For 7 crystals that contain tungsten, CP2K calculations at the PBE level give the density and mean nearest-neighbour distance shown below.

| crystal | structure | density (g/cm³) | mean nearest-neighbour distance (Å) |
|---|---|---|---|
| TaW2MoP4 | P-6m2 | 10.702 | 2.47 |
| NbW2 | Fmmm | 15.286 | 2.74 |
| Ti3WSi5Ge3 | P2 | 6.406 | 2.57 |
| HfCo2WSi2 | Pmc2_1 | 11.077 | 2.39 |
| TaWN2 | Pmc2_1 | 15.519 | 2.20 |
| WSbO5 | Pnma | 5.225 | 1.91 |
| NbWS4 | Cmmm | 5.766 | 2.40 |

In this table, density and mean nearest-neighbour distance show no clear relation. The mean nearest-neighbour distance is largest for NbW2, at 2.74 Å, and smallest for WSbO5, at 1.91 Å.